Listed below are 15 crystals of two elements together with their Poisson's ratio, elastic constant C33 and Debye temperature, as calculated in LAMMPS 22 Jul 2025 at the EAM level.

<table>
<tr><th>crystal</th><th>structure</th><th>Poisson's ratio</th><th>C33 (GPa)</th><th>elastic Debye temperature (K)</th></tr>
<tr><td>Cu7Au</td><td>P-6m2</td><td>0.390</td><td>240.7</td><td>234.9</td></tr>
<tr><td>NiAg</td><td>P4/mmm</td><td>0.366</td><td>147.2</td><td>273.0</td></tr>
<tr><td>Fe9Ni</td><td>P-6m2</td><td>0.381</td><td>218.1</td><td>280.5</td></tr>
<tr><td>CoAg</td><td>P-3m1</td><td>0.350</td><td>227.9</td><td>304.0</td></tr>
<tr><td>TiCu</td><td>P3m1</td><td>0.355</td><td>186.3</td><td>312.8</td></tr>
<tr><td>TaW3</td><td>P4_2/mmc</td><td>0.300</td><td>488.4</td><td>321.9</td></tr>
<tr><td>Ni2Pd</td><td>P-6m2</td><td>0.338</td><td>227.8</td><td>323.2</td></tr>
<tr><td>Al6Ag</td><td>R-3</td><td>0.366</td><td>130.3</td><td>342.8</td></tr>
<tr><td>CoCu7</td><td>P-6m2</td><td>0.343</td><td>260.2</td><td>345.3</td></tr>
<tr><td>Al3Cu</td><td>P-3m1</td><td>0.346</td><td>97.3</td><td>366.6</td></tr>
<tr><td>TiW2</td><td>I4/mmm</td><td>0.281</td><td>304.7</td><td>371.4</td></tr>
<tr><td>CoCu</td><td>P-3m1</td><td>0.323</td><td>269.7</td><td>377.4</td></tr>
<tr><td>Ta2Mo5</td><td>I4/mmm</td><td>0.313</td><td>383.2</td><td>381.6</td></tr>
<tr><td>FeNi2</td><td>CdI2 type</td><td>0.320</td><td>307.6</td><td>405.0</td></tr>
<tr><td>Al2Cu</td><td>I4/mcm</td><td>0.319</td><td>237.4</td><td>481.5</td></tr>
</table>

The highest Debye temperature in the table belongs to Al2Cu, at 481.5 K, and the lowest to Cu7Au, at 234.9 K. As a general trend, a crystal with a higher Debye temperature tends to have a lower Poisson's ratio. Compare Al3Cu with TaW3. The Debye temperature is 366.6 K for Al3Cu and 321.9 K for TaW3, so Al3Cu has the higher Debye temperature, but its Poisson's ratio is higher: 0.346 against 0.300. Of the crystals in the table, 3 contain aluminium. Their Debye temperature averages 397.0 K, against 327.6 K for the others.